The lattice parameter c and electronic permittivity of 9 crystals of space group P4/nmm were calculated with PBEsol by means of the unnamed code. The values are reported in the table below.

```
crystal     c (Å)  electronic relative permittivity
PbBrF       7.558                             5.538
SrCuTeF     9.059                             6.931
KMgP        7.521                             6.118
YClO        6.580                             4.423
BaSrZrSnO6  8.238                             4.513
PbIF        9.142                             5.978
KLiSe       7.183                             4.117
PbClF       7.193                             4.802
LaClO       6.844                             4.478
```

As a rule, though not without exceptions, the crystals with the larger lattice parameters c are also those with the higher electronic permittivities. Comparison of BaSrZrSnO6 with KMgP shows a departure from this pattern. The lattice parameter c of BaSrZrSnO6 is larger (8.238 Å compared with 7.521 Å), whereas its electronic permittivity is lower (4.513 compared with 6.118). In the series PbClF 4.802, PbBrF 5.538, PbIF 5.978, in which a single element is replaced by the next one down its group, the electronic permittivity rises at each step.